This entry gives the calculated band gaps for 9 crystals of four elements, obtained with RPBE in SIESTA. Before these calculations, a relaxation with PBEsol fixed the crystal structures. The calculations do not produce the mean atomic mass. The formula alone determines it.

```
crystal     structure  band gap (eV)  mean atomic mass (u)
CsLu2AsC         P4mm           0.72                   114
BaCaZr2O6        Imm2           3.75                    46
Ca2FeCuO4      P4/mmm           0.00                    33
Sc2ZnSiO6       P-6m2           0.82                    28
ZrHfCN            R3m           0.00                    74
MgZn4Cd3O8         Cm           0.75                    47
Al2CdSiO6       P-6m2           0.00                    29
AlGaIn2O6          R3           2.30                    42
Hf2TaWO8         Cmm2           0.00                    71
```

The table reveals no clear link between the band gap and the mean atomic mass.